**Calculated formation energy and maximum atomic spin moment of crystals of space group P2_1/m that contain oxygen**

The following table gives the formation energy and maximum atomic spin moment of 16 crystals of space group P2_1/m that contain oxygen, as calculated with PBE+U in VASP.

```
crystal,formation energy (eV/atom),max. spin moment of an atom (μB)
LiLa3MnO7,-3.22,2.99
Ca2NbCrO6,-3.10,2.88
Li2Ti2CrO7,-2.83,2.05
Ca2NbNiO6,-2.72,1.53
Li3FeP2O8,-2.58,4.33
MnWP2O8,-2.44,4.64
Li2Mn2B2O7,-2.38,3.90
LiMgCr3O7,-2.27,2.87
V3TlO8,-2.20,0.00
ScVNi2O6,-2.16,1.78
Rb2VTlO4,-2.10,0.00
CrSnO3,-1.97,2.96
Cr3PbO7,-1.90,2.60
Rb2InFeO4,-1.76,4.15
TlNiO2F2,-1.43,1.41
Zn2CoSe2O9,-1.34,2.71
```

Ordering the crystals by maximum atomic spin moment did not bring their formation energy into any evident pattern. The highest formation energy in the table was found for Zn2CoSe2O9 (−1.34 eV/atom), the lowest for LiLa3MnO7 (−3.22 eV/atom).

Separating the 5 crystals that contain lithium from the others gave a mean formation energy of −2.66 eV/atom for the former and −2.10 eV/atom for the latter. A similar maximum atomic spin moment did not imply a similar formation energy: Ca2NbCrO6 and LiMgCr3O7, with 2.88 μB and 2.87 μB, had a formation energy of −3.10 eV/atom and −2.27 eV/atom respectively.